## Band gaps computed for crystals of space group I4/mmm that contain oxygen

The table lists band gaps for 14 crystals of space group I4/mmm that contain oxygen, calculated with r2SCAN in GPAW 26.7.0. The mean atomic mass is derived from the composition alone, not from the calculations. Some of these crystals exist only on paper, and calculations of this kind do not show which of them can be made.

```
crystal        mean atomic mass (u)  band gap (eV)
CaZn2O3                       36.47            1.7
Ca2CuCl2O2                    35.23            0.0
Ca4Sb2O                       59.98            1.3
Sr2MoO4                       47.88            0.0
SrO2                          39.87            3.5
Ca2SiO4                       24.61            4.9
Ba4Zr2HfTiO12                 57.51            2.9
Ba4TiTa2FeO12                 60.35            0.0
Ba4Hf2TiSnO12                 63.24            3.4
Sr4TaNbAl2O12                 43.51            1.1
Sr2WO4                        60.44            0.0
Ba2NbO4                       61.65            0.0
V2O5                          25.98            0.0
Ba4ZrTiSn2O12                 55.89            2.8
```

No clear relation between mean atomic mass and band gap appears in this table.